**Calculated ionisation energy, electron affinity, surface energy and band gap of films that contain aluminium**

Calculations with PBEsol in Quantum ESPRESSO 7.5 yield the ionisation energy, electron affinity, surface energy and band gap of 15 films that contain aluminium, which the table collects.

```
crystal            crystal structure    film  ionisation energy (eV)  electron affinity (eV)  surface energy (J/m²)  band gap (eV)
AlGa4Sb5(11-20)                  R3m   8.7 Å                   4.596                     4.0                  0.552          0.555
Al3As2P(100)                   I-4m2   7.9 Å                   5.464                     4.4                  0.851          1.073
AlGa2P2N(100)                   Imm2   7.2 Å                   5.086                     4.6                  0.935          0.448
Al4InP5(11-20)                   R3m   5.9 Å                   5.564                     5.1                  0.958          0.431
CaAl2Si2(11-20)                P-3m1   8.3 Å                   3.919                     3.6                  0.988          0.347
AlIn3N4(11-20)                  P3m1   3.4 Å                   5.588                     4.3                  1.214          1.322
AlGaO3(001)                     C2/m  16.7 Å                   6.708                     4.8                  1.333          1.947
AlInO3(11-20)                    R3m   9.7 Å                   5.737                     4.4                  1.397          1.378
Al4GaP5(100)                     I-4  13.0 Å                   5.557                     4.8                  1.560          0.789
AlGa2N3(100)                  Cmc2_1   4.7 Å                   5.606                     4.0                  2.003          1.565
Ga3AlN4(010)                      Cm   7.9 Å                   5.821                     3.9                  2.009          1.957
ScAl2Ga3N6(10-10)               P31m  14.5 Å                   5.983                     3.7                  2.070          2.329
GaAlN2(010)                       Cm   7.9 Å                   5.800                     3.6                  2.168          2.228
Sc2AlN3(100)                    C2/m   9.2 Å                   4.102                     3.3                  3.043          0.762
AlGa4N5(100)                     I-4  14.1 Å                   5.806                     5.6                  3.492          0.184
```

On the whole, a larger band gap goes with a higher ionisation energy. Al3As2P(100) and AlGa4N5(100) depart from this pattern. The band gap is larger for Al3As2P(100) (1.073 eV) than for AlGa4N5(100) (0.184 eV), yet the ionisation energy of Al3As2P(100), at 5.464 eV, is lower than the 5.806 eV found for AlGa4N5(100). Of the crystals in the table, ScAl2Ga3N6(10-10) has the largest band gap, 2.329 eV, and AlGa4N5(100) the smallest band gap, 0.184 eV.